**On the shear modulus, volume per atom and elastic constant C12 of crystals of three elements**

Calculations with PET-OMat-S+D3(BJ) in UPET yield the shear modulus, volume per atom and elastic constant C12 of 17 crystals of three elements, which the table collects.

| crystal | structure | shear modulus (GPa) | volume per atom (Å³) | C12 (GPa) |
|---|---|---|---|---|
| NbRuSb | half-Heusler | 66.83 | 19.2 | 142.5 |
| NbAlO4 | I-4m2 | 61.56 | 11.7 | 118.6 |
| LaLuO3 | P-6m2 | 33.20 | 19.7 | 97.5 |
| Si3SnC4 | P3m1 | 144.27 | 11.6 | 88.3 |
| AlInS3 | R3c | 33.67 | 19.2 | 72.2 |
| Cd2SeS | P3m1 | 14.56 | 26.9 | 46.5 |
| Si2SeS3 | P-3m1 | 22.04 | 18.9 | 45.3 |
| HfSnS4 | P-3m1 | 26.39 | 22.1 | 37.5 |
| KMnF3 | cubic perovskite | 29.53 | 15.2 | 37.1 |
| HfSnS4 | P3m1 | 20.85 | 22.2 | 36.5 |
| Cd5Te4Se | I-4 | 12.25 | 33.4 | 32.8 |
| Hg5TeSe4 | I-4m2 | 13.32 | 30.6 | 27.2 |
| Si6GeSn5 | P3m1 | 34.36 | 26.2 | 26.4 |
| GaIn2As3 | I-4m2 | 27.46 | 26.6 | 26.3 |
| Ca3SbN | Pm-3m | 55.35 | 22.2 | 24.3 |
| Zn5Te3Se2 | I-4m2 | 23.36 | 25.9 | 23.9 |
| CsCdP | P4/nmm | 16.30 | 29.0 | 13.3 |

The volume per atom and the shear modulus mostly move in opposite directions: crystals with a larger volume per atom usually show a lower shear modulus. Si6GeSn5 and Si2SeS3 depart from this pattern. The volume per atom is larger for Si6GeSn5 (26.2 Å³) than for Si2SeS3 (18.9 Å³), yet the shear modulus of Si6GeSn5, at 34.36 GPa, is higher than the 22.04 GPa found for Si2SeS3. The comparison of Ca3SbN with KMnF3 gives one more exception. The volume per atom is larger for Ca3SbN (22.2 Å³) than for KMnF3 (15.2 Å³), whereas Ca3SbN's shear modulus of 55.35 GPa is higher than the 29.53 GPa found for KMnF3. The shear modulus ranges from 12.25 GPa for Cd5Te4Se to 144.27 GPa for Si3SnC4.